Volume per atom, density and formation energy of crystals that contain tellurium

This table holds 10 crystals that contain tellurium. Each row gives the volume per atom, density and formation energy, calculated with SCAN+rVV10 in VASP.

<table>
<tr><th>crystal</th><th>structure</th><th>volume per atom (Å³)</th><th>density (g/cm³)</th><th>formation energy (eV/atom)</th></tr>
<tr><td>Mg2ZnTe3</td><td>P-3m1</td><td>25.08</td><td>5.483</td><td>-0.6227</td></tr>
<tr><td>HgTe</td><td>wurtzite</td><td>33.83</td><td>8.055</td><td>-0.1344</td></tr>
<tr><td>Cd4TeS3</td><td>P-43m</td><td>27.23</td><td>5.134</td><td>-0.6678</td></tr>
<tr><td>TeO2</td><td>Aea2</td><td>13.99</td><td>6.314</td><td>-0.8922</td></tr>
<tr><td>InBiTeS2</td><td>Pm</td><td>26.96</td><td>6.351</td><td>-0.3940</td></tr>
<tr><td>CrTe2</td><td>CdI2 type</td><td>25.77</td><td>6.599</td><td>-0.3128</td></tr>
<tr><td>Hg2TeSe</td><td>I-42d</td><td>31.24</td><td>8.076</td><td>-0.1567</td></tr>
<tr><td>MgZn2Al3Sb3Te3</td><td>Cm</td><td>29.42</td><td>4.629</td><td>-0.3784</td></tr>
<tr><td>VTe2</td><td>CdI2 type</td><td>25.51</td><td>6.644</td><td>-0.3828</td></tr>
<tr><td>Sn4TeS7</td><td>P3m1</td><td>24.49</td><td>4.673</td><td>-0.4305</td></tr>
</table>

Crystals with a higher formation energy mostly have a larger volume per atom as well. An exception is VTe2 against Cd4TeS3. Its formation energy is higher (-0.3828 eV/atom against -0.6678 eV/atom), yet its volume per atom is smaller (25.51 Å³ against 27.23 Å³).